### Bulk modulus, minimum optical phonon frequency and volume per atom of crystals that contain aluminium

This section reports calculated bulk modulus, minimum optical phonon frequency and volume per atom for 6 crystals that contain aluminium. All values come from PBEsol+D3(BJ)-ATM calculations carried out in the unnamed plane-wave code.

| crystal | structure | bulk modulus (GPa) | min. optical phonon at Γ (cm⁻¹) | volume per atom (Å³) |
|---|---|---|---|---|
| AlGaIn2Se6 | P-6m2 | 70 | -120 | 23.63 |
| Al3AsP2 | P3m1 | 86 | 73 | 20.76 |
| AlGaIn2S6 | P-6m2 | 88 | -119 | 20.19 |
| AlGaIn2O6 | P-6m2 | 198 | 88 | 11.10 |
| YAlO3 | Imma | 207 | 117 | 9.91 |
| YAlO3 | cubic perovskite | 222 | -62 | 9.78 |

The volume per atom ranges from 9.78 Å³ for YAlO3 (cubic perovskite) up to 23.63 Å³ for AlGaIn2Se6. Ranked by volume per atom, the crystals fall in exactly the reverse order to their ranking by bulk modulus, with no exceptions. The 3 crystals that contain oxygen have a mean volume per atom of 10.26 Å³, against 21.53 Å³ for the rest. By convention, imaginary phonon frequencies are reported here as negative numbers. Their presence indicates that the structure is unstable in the form considered.